Point defects in crystals that contain strontium: maximum atomic spin moment and maximum gap near the Fermi level

I used VASP with r2SCAN to calculate the maximum atomic spin moment and maximum gap near the Fermi level of 10 point defects in crystals that contain strontium, and the table lists the results.

```
crystal    crystal structure                        defect  max. spin moment of an atom (μB)  max. gap near the Fermi level (eV)
SrCl2               fluorite                      12.5% Se                               0.5                                4.23
SrF2                fluorite    In-doped, cell of 24 atoms                               0.5                                4.07
Sr3V2O8                 R-3m    Hf-doped, cell of 26 atoms                               0.2                                3.62
SrHBr                 P4/nmm     S-doped, cell of 48 atoms                               0.4                                3.18
Sr2ZrTiO6               I4/m  Sr vacancy, cell of 29 atoms                               0.1                                2.96
SrZrO3      cubic perovskite                       16.7% N                               0.5                                2.20
SrTiO3                I4/mcm    Ba-doped, cell of 40 atoms                               0.3                                1.64
SrO2                    Cmcm    La-doped, cell of 36 atoms                               0.4                                1.63
SrAu2O4               I4_1/a  Sr vacancy, cell of 27 atoms                               0.1                                1.56
SrRuP2O8                C2/m                       12.5% N                               0.7                                0.77
```

No clear trend links the maximum atomic spin moments in the table to the maximum gaps near the Fermi level. The maximum gap near the Fermi level ranges from 0.77 eV for SrRuP2O8 with 12.5% N to 4.23 eV for SrCl2 with 12.5% Se. Of the crystals in the table, 7 contain oxygen. Their mean maximum gap near the Fermi level is 2.05 eV, compared with 3.83 eV for the remaining ones.